# Survey of crystals of space group R-3 that contain selenium with respect to formation energy and lattice parameter a

Calculations with PBEsol in GPAW were carried out for 7 crystals of space group R-3 that contain selenium. The table gives the resulting formation energy and lattice parameter a. Mean atomic masses are included for reference. They follow from the formula and are not outputs of the calculations.

```
crystal     formation energy (eV/atom)  a (Å)  mean atomic mass (u)
Li2NbBiSe6                     -0.5015   6.33                  79.0
Ta3Se8                         -0.3875   9.12                 106.8
Cr2Se3                         -0.5037   6.14                  68.2
AlInSe3                        -0.6423   6.62                  75.7
IrRu3Se8                       -0.4534   8.39                  93.9
Sb3Se8                         -0.0486   9.63                  90.6
Rh3Se8                         -0.4281   8.48                  85.5
```

Crystals with a higher formation energy tend to have a larger lattice parameter a as well, although the relation is not strict. One departure from the trend concerns Li2NbBiSe6 and AlInSe3. With a formation energy of -0.5015 eV/atom, Li2NbBiSe6 lies above AlInSe3 at -0.6423 eV/atom, but its lattice parameter a, 6.33 Å, is smaller than that of AlInSe3, 6.62 Å. The lattice parameter a ranges from 6.14 Å for Cr2Se3 to 9.63 Å for Sb3Se8.